## The minimum optical phonon frequency, maximum zone-centre phonon frequency without LO shift and mean nearest-neighbour distance of crystals of space group Pm

For this report I calculated the minimum optical phonon frequency, maximum zone-centre phonon frequency without LO shift and mean nearest-neighbour distance of 11 crystals of space group Pm, using PET-OMat-S in UPET, and the results are gathered in the table below. Unlike the other columns, the mean atomic mass comes straight from the formula rather than from the calculations.

\begin{tabular}{lrrrr}
\hline
crystal & min. optical phonon at Γ (cm⁻¹) & mean atomic mass (u) & max. phonon at Γ, no LO shift (cm⁻¹) & mean nearest-neighbour distance (Å) \\
\hline
Mg2ZnCdSe4 & 43.51 & 68 & 297.20 & 2.55 \\
Ta2PtWSi4 & 60.46 & 107 & 436.24 & 2.51 \\
TaCo3Ni3Mo & 107.99 & 79 & 278.16 & 2.50 \\
Ti2V2Si3Ge & 139.96 & 44 & 463.14 & 2.48 \\
NiPt4Mo2Si5 & 48.77 & 98 & 403.84 & 2.44 \\
Al5Co3 & 79.96 & 39 & 481.08 & 2.44 \\
V2NiPtSi4 & 120.24 & 58 & 424.69 & 2.39 \\
TaCo4Ni3Si4 & 65.27 & 59 & 434.17 & 2.34 \\
GaSbAsN & 18.44 & 70 & 703.46 & 2.19 \\
MgCu3O4 & 58.33 & 35 & 550.77 & 1.95 \\
Y2AlBN4 & -554.90 & 34 & 1124.72 & 1.85 \\
\hline
\end{tabular}

In most cases a larger mean nearest-neighbour distance goes with a lower maximum zone-centre phonon frequency without LO shift. One exception concerns Ta2PtWSi4 and NiPt4Mo2Si5. The mean nearest-neighbour distance is larger for Ta2PtWSi4 (2.51 Å) than for NiPt4Mo2Si5 (2.44 Å), while the maximum zone-centre phonon frequency without LO shift of Ta2PtWSi4, at 436.24 cm⁻¹, is higher than that of NiPt4Mo2Si5, at 403.84 cm⁻¹. Following the usual convention, imaginary phonon frequencies are given in the table as negative numbers. A structure with such a frequency is not stable in this form.